For 16 crystals of space group P3m1 that contain germanium, the lattice parameter a and minimum direct gap shown below come from calculations with r2SCAN+rVV10, run in VASP 6.6.1. Unlike the other columns, the mean atomic mass needs no calculation, since the formula alone fixes it.

```
crystal     mean atomic mass (u)  a (Å)  minimum direct gap (eV)
GeBi3SbTe7                   143   4.34                      0.7
ScGeBi3Te7                   136   4.30                      1.1
GeBiSb3Te7                   128   4.30                      0.5
GeBi3SbSe7                   115   4.09                      0.5
InGeBi3Se7                   114   4.08                      0.8
InGe2SbTe5                   113   4.24                      0.7
GeBiSb3Se7                   100   4.04                      0.3
GeSe                          76   3.66                      1.2
GeBiSb3S7                     73   3.90                      0.6
SiGe5                         65   3.98                      0.7
SiGe3                         61   3.95                      0.3
SiGe2                         58   3.94                      0.8
ScGe2SbS5                     52   3.80                      0.9
MgHfGe2O5                     48   3.18                      1.4
MgZrGe2O5                     38   3.21                      1.5
Si7Ge                         34   3.84                      1.2
```

Looking at lattice parameter a alone, GeBi3SbTe7 leads with 4.34 Å, and MgHfGe2O5 trails with 3.18 Å. Where the lattice parameter a is larger, the mean atomic mass is mostly higher too. SiGe2 and GeSe go against this tendency. SiGe2 has the larger lattice parameter a (3.94 Å against 3.66 Å), yet its mean atomic mass is lower than that of GeSe: 58 u compared with 76 u. Along GeBiSb3S7 3.90 Å, GeBiSb3Se7 4.04 Å, GeBiSb3Te7 4.30 Å, with a single element moving down its group, the lattice parameter a goes up without a break.